### Computed values of band gaps: crystals that contain sulfur

Calculations with HSE06@PBE in GPAW 26.7.0 gave the band gaps shown here for 17 crystals that contain sulfur. All structures had been relaxed with r2SCAN before these calculations. The mean atomic mass follows directly from the formula of each crystal and is not a result of the calculations.

| crystal | structure | mean atomic mass (u) | band gap (eV) |
|---|---|---|---|
| Al2CdS4 | I-4 | 42 | 3.9 |
| Li2S3 | Cmc2_1 | 22 | 2.5 |
| CdZnS2 | R3m | 60 | 2.3 |
| BaHfS3 | Pnma | 82 | 2.2 |
| RbPt2S3 | R-3m | 95 | 2.2 |
| KAu3S2 | C2/m | 116 | 2.0 |
| KLaSiS4 | P2_1/m | 48 | 3.8 |
| ZrSnPb2S6 | Cm | 82 | 1.9 |
| Mg3Al2S6 | R3 | 29 | 4.1 |
| Cd4Te3S | Cm | 108 | 1.0 |
| AlAgTeS | P1 | 74 | 1.9 |
| Ge8Te3Se2S3 | C2/m | 76 | 0.5 |
| Pb5Se4S | Immm | 138 | 0.7 |
| K2S | antifluorite | 37 | 3.3 |
| Mg3ZnSeS3 | Cm | 39 | 3.7 |
| Mg3CdTe2S2 | Cmm2 | 63 | 2.1 |
| CdCS3 | R-3c | 44 | 1.5 |

Of all entries, Mg3Al2S6 has the largest band gap, 4.1 eV, and Ge8Te3Se2S3 the smallest band gap, 0.5 eV. A larger band gap mostly goes with a lower mean atomic mass in this set. The tendency does not hold in every case. Compare BaHfS3 and CdCS3: the former has the larger band gap (2.2 eV against 1.5 eV), but its mean atomic mass is higher (82 u against 44 u). Among the 4 crystals that contain tellurium, the band gap averages 1.4 eV. The other crystals average 2.6 eV.